Volume per atom, bulk modulus and Young's modulus across a set of crystals that contain aluminium

The table below lists the volume per atom, bulk modulus and Young's modulus of 9 crystals that contain aluminium. All values were calculated with PET-OMAD-S in UPET 0.3.1.

| crystal | volume per atom (Å³) | bulk modulus (GPa) | Young's modulus (GPa) |
|---|---|---|---|
| Al4PN3 (Pm-3m) | 10.44 | 186.4 | 331 |
| AlB4SbAs4 (Cm) | 16.07 | 107.4 | 178 |
| ScAl6Cu6 (Immm) | 13.73 | 112.0 | 163 |
| Zr4AlSn (P-6m2) | 20.72 | 105.0 | 131 |
| AlGa7As6P2 (Cm) | 22.06 | 67.4 | 96 |
| Al4SbAs2P (I-42m) | 23.60 | 65.8 | 91 |
| AlGa3In8P12 (P1) | 23.57 | 69.1 | 86 |
| Al2Pt4P3I3 (P3m1) | 20.60 | 76.2 | 60 |
| Al4CuIr (I422) | 15.00 | 125.1 | 47 |

Comparing any two crystals in the table, the one with the larger volume per atom will usually have the lower bulk modulus. This is a general pattern rather than a rule without exceptions. One exception is given by Zr4AlSn and Al2Pt4P3I3, with values of volume per atom of 20.72 Å³ and 20.60 Å³ and values of bulk modulus of 105.0 GPa and 76.2 GPa. Here the crystal with the larger volume per atom, Zr4AlSn, has the higher bulk modulus. The crystal with the largest volume per atom is Al4SbAs2P (23.60 Å³), and the one with the smallest volume per atom is Al4PN3 (10.44 Å³).